Young's modulus, Debye temperature and elastic constant C13 of crystals of space group R-3m

The table below lists Young's modulus, Debye temperature and elastic constant C13 for 12 crystals of space group R-3m. All values were calculated with PET-OMat-S in UPET.

| crystal | Young's modulus (GPa) | elastic Debye temperature (K) | C13 (GPa) |
|---|---|---|---|
| TiNb6N7 | 222.6 | 493.3 | 262.25 |
| Rh4SnAs | 111.9 | 265.3 | 143.13 |
| Ta2Nb2WGe5 | 91.1 | 231.3 | 142.58 |
| Zr2FeAu3 | 104.3 | 221.2 | 110.95 |
| Al4CuRu | 84.5 | 343.2 | 81.84 |
| Al2Ni2Ag | 121.7 | 362.9 | 75.95 |
| Ag4Pt | 92.2 | 217.0 | 74.23 |
| GeSn5N8 | 247.4 | 526.2 | 61.88 |
| Ga4As3 | 17.2 | 124.8 | 48.57 |
| Sn5Te3Se2 | 52.6 | 193.8 | 33.72 |
| LiVSe2 | 45.1 | 235.6 | 28.92 |
| Cs4NbBiCl12 | 6.6 | 90.8 | 1.88 |

The elastic constant C13 ranges from 1.88 GPa for Cs4NbBiCl12 to 262.25 GPa for TiNb6N7. The elastic constant C13 and the Young's modulus broadly rise together: where the elastic constant C13 is higher, the Young's modulus is mostly higher. An exception appears for Ta2Nb2WGe5 and GeSn5N8, where Ta2Nb2WGe5 has the higher elastic constant C13 (142.58 GPa against 61.88 GPa) but a lower Young's modulus (91.1 GPa against 247.4 GPa). The mean elastic constant C13 comes to 135.57 GPa across the 3 crystals that contain niobium, and to 73.24 GPa across the others.